# Carbon-doped crystals: distance to the site's neighbours and change in volume per atom

The table holds calculated distance to the site's neighbours and change in volume per atom. It covers 14 carbon-doped crystals. The method is PET-OMAD-S, and the program is UPET.

| crystal | crystal structure | defect | mean distance to neighbours (Å) | change in volume (%) |
|---|---|---|---|---|
| Zr2HfN3 | P-3m1 | C-doped, cell of 24 atoms | 2.26 | 0.62 |
| Hf2TiNb3N6 | P3m1 | C-doped, cell of 48 atoms | 2.20 | 0.22 |
| NbMoN2 | P6_3/mmc | C-doped, cell of 32 atoms | 2.18 | 0.31 |
| TaWMoN3 | P3m1 | C-doped, cell of 24 atoms | 2.17 | 0.12 |
| WN | WC type | C-doped, cell of 36 atoms | 2.17 | 0.07 |
| WMoN2 | Pmm2 | C-doped, cell of 32 atoms | 2.17 | 0.12 |
| LuH2 | fluorite | C-doped, cell of 24 atoms | 2.15 | 1.85 |
| MoN | P6_3/mmc | C-doped, cell of 32 atoms | 2.14 | 0.26 |
| Al5GaAs6 | Pmm2 | C-doped, cell of 24 atoms | 2.02 | -4.95 |
| ScRh3B | Pm-3m | C-doped, cell of 35 atoms | 2.01 | -0.26 |
| Al2Ga2AsPN2 | P2 | C-doped, cell of 32 atoms | 1.99 | -3.28 |
| ReB2 | P6_3/mmc | C-doped, cell of 24 atoms | 1.78 | -0.64 |
| CrB | Cmcm | C-doped, cell of 24 atoms | 1.73 | -0.62 |
| B4PN3 | Pmm2 | C-doped, cell of 32 atoms | 1.63 | -4.03 |

The distances to the site's neighbours mostly follow the changes in volume per atom. A crystal with a larger change in volume per atom usually has a larger distance to the site's neighbours. C-doped LuH2 and C-doped Hf2TiNb3N6 are one exception to this. The change in volume per atom of C-doped LuH2 is larger (1.85 % against 0.22 %). Its distance to the site's neighbours is smaller (2.15 Å against 2.20 Å). The change in volume per atom ranges from -4.95 % for C-doped Al5GaAs6 to 1.85 % for C-doped LuH2.